**Films that contain aluminium with their calculated surface energy and work function**

This table gives calculated surface energy and work function for 17 films that contain aluminium. The method is PBEsol, and the calculations were done in CP2K 2026.2.

| crystal | crystal structure | film | surface energy (J/m²) | work function (eV) |
|---|---|---|---|---|
| MgAl5(010) | C2/m | 4.4 Å | 1.0 | 4.07 |
| Zn2Al3(001) | C2/m | 6.0 Å | 1.0 | 4.46 |
| CaAlSi(11-20) | P-6m2 | 10.5 Å | 1.1 | 4.19 |
| Al2Cu(101) | I4/mcm | 7.5 Å | 1.3 | 4.48 |
| Al12Mo(001) | Im-3 | 7.5 Å | 1.3 | 4.33 |
| Al6CoCu2Ag(11-20) | P3m1 | 8.3 Å | 1.3 | 4.57 |
| Al12W(001) | Im-3 | 11.3 Å | 1.4 | 4.30 |
| MgSc2Al(110) | Heusler | 9.7 Å | 1.4 | 4.16 |
| Al4CuRu(101) | P4/mmm | 6.7 Å | 1.4 | 4.46 |
| AlNiCu2(11-20) | R-3m | 6.5 Å | 1.6 | 4.48 |
| Al4NiRu(11-20) | R-3m | 6.1 Å | 1.6 | 4.38 |
| AlWN2(11-20) | P3m1 | 4.5 Å | 1.8 | 3.45 |
| Al3Co(110) | P4/mmm | 3.9 Å | 1.8 | 4.42 |
| Ti2NbAl3(10-10) | P-3m1 | 7.8 Å | 2.0 | 4.19 |
| Al2NiRu(110) | P4/mmm | 4.2 Å | 2.3 | 5.01 |
| YAl2N3(10-10) | P-3m1 | 10.8 Å | 2.8 | 3.88 |
| TaAlRu2(110) | Heusler | 4.3 Å | 2.8 | 4.92 |

No clear trend links the work functions to the surface energies in these data. The work function ranges from 3.45 eV for AlWN2(11-20) to 5.01 eV for Al2NiRu(110).